Here 7 crystals that contain chlorine are listed with band gaps. These values were calculated in Quantum ESPRESSO with vdW-DF-cx. Relaxation of the structures was done separately, with PBE+D3(BJ). Unlike the other columns, the mean atomic mass follows directly from the formula.

<table>
<tr><th>crystal</th><th>structure</th><th>mean atomic mass (u)</th><th>band gap (eV)</th></tr>
<tr><td>HfCl4</td><td>P2/c</td><td>64</td><td>3.965</td></tr>
<tr><td>TiCl4</td><td>P2/c</td><td>38</td><td>2.414</td></tr>
<tr><td>HfTiCl8</td><td>P2</td><td>51</td><td>2.368</td></tr>
<tr><td>ZrNCl</td><td>R-3m</td><td>47</td><td>1.728</td></tr>
<tr><td>BiSbI4Cl4</td><td>Pmmm</td><td>98</td><td>0.000</td></tr>
<tr><td>NbSbI4Cl4</td><td>Pmmm</td><td>86</td><td>0.000</td></tr>
<tr><td>WPCl</td><td>P-6m2</td><td>83</td><td>0.000</td></tr>
</table>

A higher mean atomic mass mostly goes with a smaller band gap. This is a tendency, not a strict rule. The tendency fails for HfCl4 and ZrNCl. The mean atomic mass is 64 u for HfCl4 and 47 u for ZrNCl. The band gap is 3.965 eV for HfCl4 and 1.728 eV for ZrNCl, so that of HfCl4 is larger.